### A table of band gap, electron affinity and ionisation energy for films that contain fluorine

Collected here are 7 films that contain fluorine together with their band gap, electron affinity and ionisation energy, as calculated in SIESTA 5.4.2 with AM05. The crystal structures had been relaxed beforehand with a different method, PBEsol.

| crystal | crystal structure | film | band gap (eV) | electron affinity (eV) | ionisation energy (eV) |
|---|---|---|---|---|---|
| Sr2Zn2AsPF2(100) | – | 8 Å, P at the surface | 1.46 | 1.8 | 3.25 |
| SrZnAsF(100) | – | 8 Å, As at the surface | 1.39 | 1.9 | 3.34 |
| HfNF(110) | half-Heusler | 5.4 Å | 2.77 | 2.0 | 4.77 |
| Sr2Zn2SbAsF2(100) | – | 8 Å, Sb at the surface | 0.73 | 2.3 | 3.00 |
| Sr2Zn2BiAsF2(100) | – | 8 Å, Bi at the surface | 0.24 | 2.3 | 2.52 |
| Ba2Mn2Se2OF2(100) | I4/mmm | 4.2 Å | 0.48 | 3.3 | 3.81 |
| CrF3(10-10) | R-3c | 7.1 Å | 0.28 | 5.9 | 6.14 |

On the whole, the band gap is smaller where the electron affinity is larger, although the rule is not strict. Not every pair fits, however. Compared with Sr2Zn2BiAsF2(100), Ba2Mn2Se2OF2(100) has the larger electron affinity, 3.3 eV against 2.3 eV, and still its band gap of 0.48 eV is larger than the 0.24 eV of Sr2Zn2BiAsF2(100). The largest band gap belongs to HfNF(110) (2.77 eV) and the smallest to Sr2Zn2BiAsF2(100) (0.24 eV).